Calculated density of states near the Fermi level and work function: films that contain ruthenium

For each of 7 films that contain ruthenium, the table gives density of states near the Fermi level and work function. These are LDA results obtained with SIESTA. The calculations use structures relaxed earlier with PBE.

```
crystal         crystal structure    film  DOS within 0.2 eV of the Fermi level (states/eV per atom)  work function (eV)
PtRu2(001)                   Immm   8.3 Å                                                        1.7                4.31
Rh4Ru3(100)                  C2/m   4.5 Å                                                        1.6                4.80
IrRu(110)                  P4/mmm   7.7 Å                                                        1.3                5.35
NiCuIrRu(110)                Pmm2   6.5 Å                                                        1.2                5.37
IrRuSi4(11-20)               R-3m   4.0 Å                                                        0.6                4.87
Mg3Ru2(001)                P4_132   5.2 Å                                                        0.6                3.58
NiRuGe2(100)                 P2_1  14.3 Å                                                        0.5                4.61
```

Work function ranges from 3.58 eV for Mg3Ru2(001) to 5.37 eV for NiCuIrRu(110). For these crystals, work function and density of states near the Fermi level are not related in any evident way. The mean work function is 5.20 eV among the 3 crystals that contain iridium and 4.33 eV among the others.